## Calculated effective hole mass, minimum direct gap and formation energy for crystals that contain titanium

This table collects calculated effective hole mass, minimum direct gap and formation energy for 19 crystals that contain titanium. The calculations used r2SCAN+rVV10 and were carried out in VASP.

```
crystal             hole mass (mₑ)  minimum direct gap (eV)  formation energy (eV/atom)
HfTiPb2O6 (P4/mmm)            0.45                     1.98                       −2.76
TiSiC2 (P3m1)                 0.38                     1.21                       −0.24
Mg2TiSiO6 (R3)                1.61                     3.92                       −3.17
TiSnPb2O6 (Fm-3m)             0.55                     3.09                       −2.19
TiPtS4 (C2/m)                 0.84                     0.67                       −0.97
Ce2TiO6 (P-3m1)               1.03                     1.29                       −3.53
ZrTiPb2O6 (Fm-3m)             0.47                     2.90                       −2.72
ZrTiO4 (I-4m2)                2.67                     2.90                       −3.56
TiPt2S6 (P-31m)               0.56                     1.03                       −0.80
HfTi2GeS8 (Pmm2)              0.42                     0.57                       −1.22
HfTiS4 (P3m1)                 0.70                     0.78                       −1.71
Hf3TiO8 (Pm-3m)               0.67                     1.98                       −3.71
HfTiPb2O6 (Fm-3m)             0.46                     2.94                       −2.78
TiSiC2 (P-4m2)                1.22                     0.80                       −0.18
Ba2TiPbO6 (P4/mmm)            1.30                     1.65                       −2.76
TiSn2Se4S2 (P-3m1)            0.48                     0.38                       −0.76
TiSnPb2O6 (P4/mmm)            0.50                     2.17                       −2.18
TiPtS4 (P2/m)                 0.57                     0.80                       −0.97
ZrTiPb2O6 (P4/mmm)            0.46                     2.02                       −2.70
```

At 3.92 eV, the minimum direct gap of Mg2TiSiO6 is the largest in the set. The minimum direct gap of TiSn2Se4S2, 0.38 eV, is the smallest. As a rule, the formation energy falls as the minimum direct gap rises, although individual crystals deviate. The tendency does not hold for TiSnPb2O6 (Fm-3m) and Ce2TiO6. Although TiSnPb2O6 (Fm-3m) has a larger minimum direct gap (3.09 eV against 1.29 eV), its formation energy is higher (−2.19 eV/atom against −3.53 eV/atom).